The electronic permittivity and mean nearest-neighbour distance given here for 9 crystals of three elements are calculated values (r2SCAN+D3(BJ), the unnamed code).

```
crystal          structure  electronic relative permittivity  mean nearest-neighbour distance (Å)
LaBr2Cl                 Pm                               4.0                               3.0229
KNbO3                 P4mm                               5.1                               2.0920
Sc2InN3              P-3m1                               8.3                               2.2518
Al2InN3             Cmc2_1                               5.0                               1.9285
HfGe2N4              I-42d                               6.5                               1.8775
BeIBr                 Ima2                               3.3                               2.2663
KZnF3     cubic perovskite                               2.3                               2.1828
Zn3CdTe4                Pm                               7.6                               2.6515
SrCa2F6             I4/mmm                               2.2                               2.3801
```

Within this table, the mean nearest-neighbour distance cannot be inferred from the electronic permittivity. The two show no clear trend.